# Computed bulk modulus, transverse speed of sound and minimum optical phonon frequency across crystals that contain iron

Listed are 15 crystals that contain iron together with their bulk modulus, transverse speed of sound and minimum optical phonon frequency. The numbers come from calculations with MACE-MPA-0, run in MACE 0.3.16. Unlike the other columns, the mean atomic mass comes from the formula alone and needs no calculation.

```
crystal      structure  bulk modulus (GPa)  mean atomic mass (u)  transverse speed of sound (km/s)  min. optical phonon at Γ (cm⁻¹)
FeMoP2           P-3m1              218.60                 53.44                              3.83                              163
TiVFe2          P4/mmm              159.69                 52.62                              3.40                              157
FeNiS4            P2/m              125.27                 40.46                              3.93                              129
FeNiPdIr          Pmmm              210.13                103.29                              2.75                              117
MnFe2Co2Ni7      P-4m2              192.14                 57.95                              3.42                              110
Fe2SbAsS2          P-1              126.32                 62.08                              3.65                              105
Fe3Ni4Pt        P4/mmm              202.26                 74.67                              2.92                              103
Fe2Ni9Pd          Cmmm              202.07                 62.20                              3.17                              102
FeNi2             Pmmm              189.85                 57.74                              3.24                               97
Fe3Co2Pt        P4/mmm              192.14                 80.08                              2.40                               85
FePdB2            Imma              198.85                 45.97                              2.56                               84
Fe5Ni4AgPt2       Pmm2              182.40                 84.34                              2.67                               77
Fe3Ni5Pt4         Pmmm              213.18                103.44                              2.63                               73
Fe4NiPd2Pt        C2/m              174.80                 86.25                              2.64                               71
Ti2FePt3          R-3m              198.10                122.80                              2.64                              -61
```

The minimum optical phonon frequency spans a range from -61 cm⁻¹ for Ti2FePt3 up to 163 cm⁻¹ for FeMoP2, which mark the lowest and highest values in the set. There is a general tendency for a higher minimum optical phonon frequency to go with a higher transverse speed of sound. Do not expect it to hold for every pair. The trend does not hold for Fe3Co2Pt compared with Fe4NiPd2Pt. Although Fe3Co2Pt has the higher minimum optical phonon frequency, 85 cm⁻¹ against 71 cm⁻¹, its transverse speed of sound of 2.40 km/s is lower than the 2.64 km/s of Fe4NiPd2Pt. A word on the phonon frequencies listed here: any negative number marks an imaginary frequency, which tells us the structure is unstable in this form. A word of caution: whether all of these crystals can be made is not something these calculations show. Some of them have never left the paper.